Below are the calculated band gap and effective electron mass of 6 crystals of space group C2 that contain phosphorus. All values were obtained with HSE06 in the unnamed plane-wave code. Prior to these calculations, the structures were relaxed with r2SCAN.

```
crystal     band gap (eV)  electron mass (mₑ)
ScPSe2S2            1.910               0.937
GaPSe2S2            2.809               0.760
AlPSe2S2            2.736               0.700
Mg3Si2GeP6          1.313               0.231
Zn3Si2GeP6          1.360               0.213
Cd2Ge2Sb3P          0.355               0.031
```

As a rule, though with exceptions, the crystals with a larger band gap also have a larger effective electron mass. The tendency does not hold for GaPSe2S2 and ScPSe2S2. Although GaPSe2S2 has the larger band gap, 2.809 eV compared with 1.910 eV, its effective electron mass of 0.760 mₑ is smaller than the 0.937 mₑ of ScPSe2S2.